For 18 iron-doped crystals, the gap between filled and empty levels and change in volume per atom were calculated with r2SCAN in VASP. The results are given below.

```
crystal    crystal structure                      defect  gap between filled and empty levels (eV)  change in volume (%)
Al2Ga3As5                R3m  Fe-doped, cell of 30 atoms                                      0.16                  −0.2
Si                      Cmcm  Fe-doped, cell of 36 atoms                                      0.37                  −0.6
PtSnSe4                 Imma  Fe-doped, cell of 24 atoms                                      0.00                  −1.3
HfCoBi          half-Heusler  Fe-doped, cell of 24 atoms                                      0.00                   0.6
InSb             zinc blende  Fe-doped, cell of 32 atoms                                      0.08                  −1.7
Al3InN4                P-43m  Fe-doped, cell of 32 atoms                                      2.11                  −1.9
Sr2NiWO6                I4/m  Fe-doped, cell of 40 atoms                                      0.45                  −0.2
IrSi                   P2_13  Fe-doped, cell of 32 atoms                                      0.00                  −1.2
GaInP2                    Cm  Fe-doped, cell of 32 atoms                                      0.48                  −0.1
NaBeAs              P6_3/mmc  Fe-doped, cell of 24 atoms                                      0.46                   3.1
Si5SnC6                 P31m  Fe-doped, cell of 36 atoms                                      0.00                   0.8
CdTe                wurtzite  Fe-doped, cell of 36 atoms                                      0.00                  −1.2
SiC                 wurtzite  Fe-doped, cell of 36 atoms                                      0.00                   0.9
MnAl2O4               spinel  Fe-doped, cell of 28 atoms                                      0.66                  −0.5
ScNbSi2O8              I-4m2  Fe-doped, cell of 36 atoms                                      0.00                   1.7
In2AsP                  P3m1  Fe-doped, cell of 36 atoms                                      0.22                  −1.4
Sr2MnO4               I4/mmm  Fe-doped, cell of 28 atoms                                      0.00                   0.8
AlN                rock salt  Fe-doped, cell of 32 atoms                                      0.98                   1.2
```

Knowing the gap between filled and empty levels of a crystal here says little about its change in volume per atom. Averaged over the 4 crystals that contain aluminium, the gap between filled and empty levels is 0.98 eV. For the rest of the table the mean is 0.15 eV.